For 12 crystals of space group P-3m1 that contain nitrogen, the table gives lattice parameter a, minimum direct gap and density. The values come from TPSS calculations run in VASP. The column of mean atomic mass is taken from the formulas alone.

| crystal | a (Å) | minimum direct gap (eV) | density (g/cm³) | mean atomic mass (u) |
|---|---|---|---|---|
| MgBe2N2 | 2.96 | 4.96 | 3.0 | 14.1 |
| Hf2SN2 | 3.58 | 2.01 | 9.7 | 83.4 |
| Sc2InN3 | 3.25 | 2.17 | 5.7 | 41.1 |
| Li6I3N | 4.03 | 2.19 | 3.6 | 43.6 |
| Lu2InN3 | 3.31 | 2.05 | 11.2 | 84.5 |
| Li2SnN2 | 3.27 | 2.16 | 5.2 | 32.1 |
| Hf2N2O | 3.51 | 1.99 | 11.3 | 80.2 |
| Hf2GeN4 | 3.53 | 0.59 | 8.4 | 69.4 |
| Hf2SeN2 | 3.61 | 1.88 | 10.3 | 92.8 |
| Li6NCl3 | 3.64 | 2.22 | 1.9 | 16.2 |
| Hf2CN4 | 3.52 | 2.76 | 8.2 | 60.7 |
| Li6Br3N | 3.78 | 2.08 | 3.0 | 29.5 |

Lattice parameter a ranges from 2.96 Å for MgBe2N2 up to 4.03 Å for Li6I3N. Across these crystals, knowing the density says little about the lattice parameter a. Split by whether they contain lithium, the crystals differ in mean lattice parameter a: 3.68 Å for those 4, 3.41 Å for the others.